We report density of states near the Fermi level, work function and net spin moment per atom of 9 films with (110) faces, all computed with LDA using SIESTA. The calculations use structures previously relaxed with PBEsol.

| crystal | crystal structure | film | DOS within 0.2 eV of the Fermi level (states/eV per atom) | work function (eV) | net moment per atom (μB) |
|---|---|---|---|---|---|
| MnRh2Sn(110) | Heusler | 8.8 Å | 0.598 | 4.690 | 1.1 |
| KMnFeAs2(110) | Cmme | 9.7 Å | 0.743 | 3.730 | 0.7 |
| FeCo(110) | CsCl type | 7.9 Å | 0.759 | 4.895 | 2.2 |
| Fe2PdPt(110) | Pmmm | 6.5 Å | 0.876 | 5.139 | 1.7 |
| MnFeNiPd(110) | Pmm2 | 8.5 Å | 0.888 | 4.737 | 1.9 |
| VPtSi(110) | half-Heusler | 8.1 Å | 0.946 | 4.516 | 0.2 |
| FeCoB(110) | Fmmm | 5.3 Å | 0.961 | 4.592 | 1.0 |
| Fe2CoNi(110) | Pmmm | 4.0 Å | 1.040 | 4.852 | 1.9 |
| TiFe2Sn(110) | Heusler | 6.3 Å | 1.102 | 4.423 | 0.5 |

Where the work function is larger, the net spin moment per atom is usually larger too. Counter to this, the net spin moment per atom of VPtSi(110) (0.2 μB) is smaller than that of KMnFeAs2(110) (0.7 μB), although VPtSi(110) has the larger work function (4.516 eV against 3.730 eV). FeCo(110) has the largest net spin moment per atom (2.2 μB), VPtSi(110) the smallest (0.2 μB).